The table below holds the bulk modulus and longitudinal speed of sound of 9 crystals of space group Imma, obtained from SevenNet-0 calculations performed in SevenNet 0.13.0.

```
crystal	bulk modulus (GPa)	longitudinal speed of sound (km/s)
BaPdS2	56.60	3.827
LiCuAg	68.00	4.069
BaPbO3	92.73	4.085
CoCu2S4	99.82	5.342
LiCuPt	110.11	4.117
MnCo2Sn3	115.35	4.487
MgZnSnO4	134.42	6.131
ScAlO3	209.72	8.946
TaNbC2	305.86	6.660
```

With 305.86 GPa, TaNbC2 shows the highest bulk modulus. BaPdS2 shows the lowest, with 56.60 GPa. In most cases, the longitudinal speed of sound is higher where the bulk modulus is higher. The trend does not hold for LiCuPt and CoCu2S4. Although the bulk modulus of LiCuPt is higher (110.11 GPa versus 99.82 GPa), its longitudinal speed of sound, 4.117 km/s, is lower than that of CoCu2S4, 5.342 km/s.